Computed minimum direct gaps across crystals that contain nitrogen

For 8 crystals that contain nitrogen, the minimum direct gaps were calculated with LDA+SOC using VASP 6.6.1, and the results are given below. Before these calculations, all structures had been relaxed with r2SCAN. The mean atomic mass requires no calculation beyond the formula itself.

\begin{tabular}{lrrr}
\hline
crystal & structure & mean atomic mass (u) & minimum direct gap (eV) \\
\hline
YN & P6\_3/mmc & 51 & 0.854 \\
HfZnN2 & P3m1 & 68 & 2.488 \\
HfCdN2 & P3m1 & 80 & 1.066 \\
Ca2SiGeN4 & I-4 & 30 & 3.688 \\
Ge2N2O & Cmc2\_1 & 38 & 2.976 \\
Sr2SiGeN4 & I-4 & 41 & 3.400 \\
Ba2SiGeN4 & I-4 & 54 & 2.510 \\
Mg2SiGeN4 & I-4 & 26 & 3.550 \\
\hline
\end{tabular}

The largest minimum direct gap in the table belongs to Ca2SiGeN4 (3.688 eV), the smallest to YN (0.854 eV). As a tendency, mean atomic mass and minimum direct gap move in opposite directions across these crystals. HfZnN2 has a higher mean atomic mass than YN (68 u against 51 u), yet its minimum direct gap is larger: 2.488 eV against 0.854 eV.

Some of these crystals exist only on paper, and calculations of this kind do not establish whether all of them can be made.